The following table gives 10 crystals that contain arsenic together with their density and volume per atom, as obtained from optB88-vdW calculations run in CP2K. The mean atomic mass, by contrast, is not a result of the calculations. It can be found from the formula.

```json
[
  {"crystal": "In2AsP", "structure": "F-43m", "density (g/cm³)": 4.9, "mean atomic mass (u)": 83.9, "volume per atom (Å³)": 28.321},
  {"crystal": "In2AsP", "structure": "R3m", "density (g/cm³)": 4.9, "mean atomic mass (u)": 83.9, "volume per atom (Å³)": 28.311},
  {"crystal": "GaInAs2", "structure": "P-4m2", "density (g/cm³)": 5.1, "mean atomic mass (u)": 83.6, "volume per atom (Å³)": 26.984},
  {"crystal": "ZnSnAsP", "structure": "Cc", "density (g/cm³)": 4.8, "mean atomic mass (u)": 72.5, "volume per atom (Å³)": 25.120},
  {"crystal": "CaAs3", "structure": "C2/m", "density (g/cm³)": 4.6, "mean atomic mass (u)": 66.2, "volume per atom (Å³)": 23.820},
  {"crystal": "Al2GaAs3", "structure": "I-4m2", "density (g/cm³)": 4.1, "mean atomic mass (u)": 58.1, "volume per atom (Å³)": 23.742},
  {"crystal": "SrPd2As2", "structure": "I4/mmm", "density (g/cm³)": 7.2, "mean atomic mass (u)": 90.1, "volume per atom (Å³)": 20.792},
  {"crystal": "Ga2AsN", "structure": "Pmn2_1", "density (g/cm³)": 5.5, "mean atomic mass (u)": 57.1, "volume per atom (Å³)": 17.242},
  {"crystal": "V2AsP", "structure": "Amm2", "density (g/cm³)": 5.9, "mean atomic mass (u)": 51.9, "volume per atom (Å³)": 14.631},
  {"crystal": "V3AsP2", "structure": "Cmcm", "density (g/cm³)": 5.6, "mean atomic mass (u)": 48.3, "volume per atom (Å³)": 14.288}
]
```

In2AsP (F-43m) stands out with the largest volume per atom in the table (28.321 Å³), while the smallest volume per atom belongs to V3AsP2 (14.288 Å³). A larger volume per atom and a higher mean atomic mass tend to go together in these crystals, even if not every crystal fits the pattern. Look at GaInAs2 and SrPd2As2 to see that the rule is not strict: GaInAs2 has a larger volume per atom (26.984 Å³ against 20.792 Å³), but a lower mean atomic mass (83.6 u against 90.1 u).